In a series of VASP 6.6.1 calculations with PBE, the Fermi velocity and Poisson's ratio were determined for 11 crystals of three elements, and the table summarizes the outcome.

```
crystal            mean Fermi velocity (×10⁵ m/s)  Poisson's ratio
NbVC2 (P4/mmm)                                5.0             0.22
Li2AgSn (Heusler)                            10.4             0.32
AlFe2Mo (Heusler)                             1.8             0.37
InFeCo2 (Heusler)                             5.3             0.32
CdCo2Si (P4/mmm)                              3.2             0.29
TiAlRu2 (Heusler)                             3.3             0.31
ZrCdCu2 (Heusler)                             5.4             0.31
AgAuPb2 (Heusler)                             8.6             0.45
Ta2VOs (Heusler)                              4.5             0.33
MnRh2Sn (Heusler)                             4.2             0.40
FeCoNi2 (P4/mmm)                              3.2             0.29
```

The Poisson's ratio spans a range from 0.22 for NbVC2 up to 0.45 for AgAuPb2. In the present set, the Poisson's ratio varies without any clear dependence on the Fermi velocity.